The table below lists the band gap, mean nearest-neighbour distance and formation energy of 15 crystals that contain chlorine, calculated with PBE in CP2K. A calculated result does not mean that a crystal can be made. Some entries here exist only on paper.

```
crystal,band gap (eV),mean nearest-neighbour distance (Å),formation energy (eV/atom)
CsGeI2Cl (Pmmm),1.84,3.10,-1.09
CsPbI2Cl (Pmmm),2.38,3.29,-1.29
Ga2PCl (R-3m),0.00,2.67,-0.35
Sr2Sn2As3Cl3 (Cm),0.00,2.80,-1.03
LiCl (NiAs type),5.13,2.63,-1.75
CsHgCl3 (cubic perovskite),0.00,2.93,-1.24
Cs2NaLaCl6 (Fm-3m),5.16,3.02,-2.23
Cs2RbLaCl6 (Fm-3m),4.82,3.10,-2.23
LaYBr3Cl3 (P3),3.57,2.89,-2.23
Cs2PbCl6 (Fm-3m),1.23,2.86,-1.42
Na3YCl6 (Fm-3m),3.86,2.84,-1.95
Co2NCl (P-4m2),0.00,1.95,0.11
LiCl (rock salt),6.17,2.58,-1.85
LaSc2S4Cl (P4/mmm),0.61,2.56,-1.98
Cs4TaBiCl12 (P-3m1),1.36,2.77,-1.70
```

Taking only the 4 crystals that contain lanthanum, the mean formation energy comes to -2.17 eV/atom. The remaining crystals give -1.23 eV/atom. There is a tendency for the formation energy to be lower where the band gap is larger. Compared with LaSc2S4Cl, CsPbI2Cl has the larger band gap (2.38 eV against 0.61 eV), but its formation energy, -1.29 eV/atom, is higher than the -1.98 eV/atom of LaSc2S4Cl.